Calculations with PBEsol in the unnamed plane-wave code supply the maximum shift of a host atom and gap between filled and empty levels of the 11 point defects in crystals that contain oxygen shown below.

```
crystal	crystal structure	defect	max. shift of a host atom (Å)	gap between filled and empty levels (eV)
La2O3	Ia-3	O interstitial, cell of 41 atoms	1.210	3.354
NbAlO4	Pnc2	O interstitial, cell of 49 atoms	0.405	3.093
AlGaO3	R32	O vacancy (site 1 of 2), cell of 39 atoms	0.329	3.252
ZrHfO4	P-4m2	Hf interstitial, cell of 25 atoms	0.216	0.814
Sr2GaSbO6	I4/m	O vacancy (4-fold site), cell of 39 atoms	0.210	1.539
HfGeO4	I4_1/a	Hf-on-Ge antisite, cell of 24 atoms	0.180	4.321
ZrO2	P4_2/nmc	Li interstitial, cell of 49 atoms	0.169	0.000
K3TaO8	I-42m	K vacancy (4-fold site), cell of 23 atoms	0.125	0.000
Li2MnO3	C2/m	Li vacancy (site 2 of 3), cell of 35 atoms	0.119	0.000
MnCr2O4	spinel	Mn vacancy (site 2 of 2), cell of 27 atoms	0.104	0.000
KLaTi2O6	Amm2	K vacancy, cell of 39 atoms	0.067	0.000
```

Taken as a whole, the table shows a larger gap between filled and empty levels for crystals whose maximum shift of a host atom is larger. An exception is found in the O interstitial in NbAlO4 and the Hf-on-Ge antisite in HfGeO4. The maximum shift of a host atom of the O interstitial in NbAlO4 is larger (0.405 Å against 0.180 Å), but its gap between filled and empty levels, at 3.093 eV, is smaller than that of the Hf-on-Ge antisite in HfGeO4, at 4.321 eV.